**Computed formation energy and lattice parameter a: crystals of space group P4/mmm that contain sulfur**

Using GPAW with r2SCAN, we computed formation energy and lattice parameter a for 6 crystals of space group P4/mmm that contain sulfur. The values follow.

| crystal | formation energy (eV/atom) | a (Å) |
|---|---|---|
| MgZnS2 | −1.1834 | 3.631 |
| MgCdS2 | −1.1936 | 3.780 |
| Cd2TeS | −0.4664 | 4.099 |
| Sn2SeS | −0.3930 | 4.181 |
| Sn2Pb2TeSe2S | −0.4570 | 4.351 |
| SnPbTeS | −0.3852 | 4.365 |

- Of all entries, SnPbTeS has the largest lattice parameter a, at 4.365 Å, and MgZnS2 the smallest, at 3.631 Å.
- Where the lattice parameter a is larger, the formation energy is usually higher too.
- An exception: MgCdS2 has the larger lattice parameter a (3.780 Å against 3.631 Å for MgZnS2) but a lower formation energy (−1.1936 eV/atom against −1.1834 eV/atom).
- For the 3 entries that contain tin, the mean lattice parameter a comes to 4.299 Å, compared with 3.837 Å for the rest.